## Computed mean nearest-neighbour distance and Debye temperature of crystals of space group I-4

Here you find 10 crystals of space group I-4. For each of them, the mean nearest-neighbour distance and Debye temperature were calculated with PET-OMAD-S in UPET 0.3.1, and the table shows the results.

| crystal | mean nearest-neighbour distance (Å) | elastic Debye temperature (K) |
|---|---|---|
| Mg2SiSnN4 | 1.886 | 587.1 |
| SrCaW2O8 | 1.912 | 311.0 |
| SrMo2PbO8 | 1.912 | 300.0 |
| BaW2PbO8 | 1.938 | 231.0 |
| GaAg2BSe4 | 2.250 | 206.2 |
| AlPSe4 | 2.260 | 193.8 |
| Zn2GeSnP4 | 2.367 | 365.7 |
| GaInCu2Se4 | 2.420 | 236.6 |
| AlGaAg2Se4 | 2.458 | 187.4 |
| Zn2SiSnBi4 | 2.718 | 161.3 |

On the whole, the Debye temperature falls as the mean nearest-neighbour distance rises: where the mean nearest-neighbour distance is larger, the Debye temperature is mostly lower. One exception is Zn2GeSnP4, whose mean nearest-neighbour distance of 2.367 Å is larger than the 1.938 Å of BaW2PbO8, whilst its Debye temperature, 365.7 K, is higher than 231.0 K. With 2.718 Å, the mean nearest-neighbour distance of Zn2SiSnBi4 is the largest in this table. The mean nearest-neighbour distance of Mg2SiSnN4, 1.886 Å, is the smallest.